### Computed band gaps for crystals with the zinc-blende structure

Calculated values of the band gaps are reported for 13 crystals with the zinc-blende structure. The unnamed code was used throughout, with PBE as the method. The mean atomic mass is included for reference and is derived from the chemical formula rather than from the calculations.

```
crystal  band gap (eV)  mean atomic mass (u)
LiH               4.20                   4.0
KH                3.64                  20.1
NaH               3.61                  12.0
MgO               3.48                  20.2
MgS               3.37                  28.2
SrO               2.48                  51.8
BaO               2.32                  76.7
NiO               0.00                  37.3
SeS               0.00                  55.5
EuBi              0.00                 180.5
WC                0.00                  97.9
CaCo              0.00                  49.5
AlRu              0.00                  64.0
```

Down the group, the band gap varies without a consistent direction: LiH 4.20 eV, NaH 3.61 eV, KH 3.64 eV. A higher mean atomic mass is generally accompanied by a smaller band gap, although the trend is not strict. An exception is found for BaO and NiO. The mean atomic mass of BaO is higher (76.7 u against 37.3 u), yet its band gap is larger (2.32 eV against 0.00 eV). For the 3 crystals that contain hydrogen, the band gap averages 3.82 eV, against 1.17 eV for all other entries. As is common for PBE, the calculated band gaps tend to be smaller than the measured ones.